## Calculated mean nearest-neighbour distance and net spin moment per atom for crystals that contain oxygen

This table contains 17 crystals that contain oxygen with their mean nearest-neighbour distance and net spin moment per atom, calculated with PBE in CP2K.

<table>
<tr><th>crystal</th><th>mean nearest-neighbour distance (Å)</th><th>net moment per atom (μB)</th></tr>
<tr><td>MnZnO2 (Cm)</td><td>2.01</td><td>0.000</td></tr>
<tr><td>NaMo2O4 (I4_1/amd)</td><td>2.11</td><td>0.000</td></tr>
<tr><td>NiO (R-3m)</td><td>2.10</td><td>0.000</td></tr>
<tr><td>TiRu2BiO6 (R3)</td><td>2.03</td><td>0.098</td></tr>
<tr><td>CdCuSn2O6 (R3)</td><td>2.11</td><td>0.101</td></tr>
<tr><td>Ca2VSbO6 (P2_1/c)</td><td>2.09</td><td>0.144</td></tr>
<tr><td>GaInCuO4 (R3m)</td><td>2.00</td><td>0.148</td></tr>
<tr><td>La2NiO4 (I4/mmm)</td><td>2.22</td><td>0.159</td></tr>
<tr><td>BaSrTiRuO6 (F-43m)</td><td>2.16</td><td>0.200</td></tr>
<tr><td>Ba2IrBiO6 (Fm-3m)</td><td>2.23</td><td>0.200</td></tr>
<tr><td>BaSrNiWO6 (F-43m)</td><td>2.13</td><td>0.200</td></tr>
<tr><td>Sr2RuPbO6 (I4/m)</td><td>2.14</td><td>0.242</td></tr>
<tr><td>Ba2MnSnO6 (P-3m1)</td><td>2.15</td><td>0.300</td></tr>
<tr><td>VO2 (Imma)</td><td>1.81</td><td>0.333</td></tr>
<tr><td>InFeBi2O6 (R3)</td><td>2.12</td><td>0.500</td></tr>
<tr><td>MnH4Cl2O2 (C2/m)</td><td>1.40</td><td>0.556</td></tr>
<tr><td>TiFeO3 (R32)</td><td>1.99</td><td>0.800</td></tr>
</table>

No clear dependence of net spin moment per atom on mean nearest-neighbour distance is apparent in these data. With mean nearest-neighbour distance values of 2.09 Å and 2.12 Å, Ca2VSbO6 and InFeBi2O6 are close in mean nearest-neighbour distance. Their net spin moment per atom differs clearly: 0.144 μB against 0.500 μB.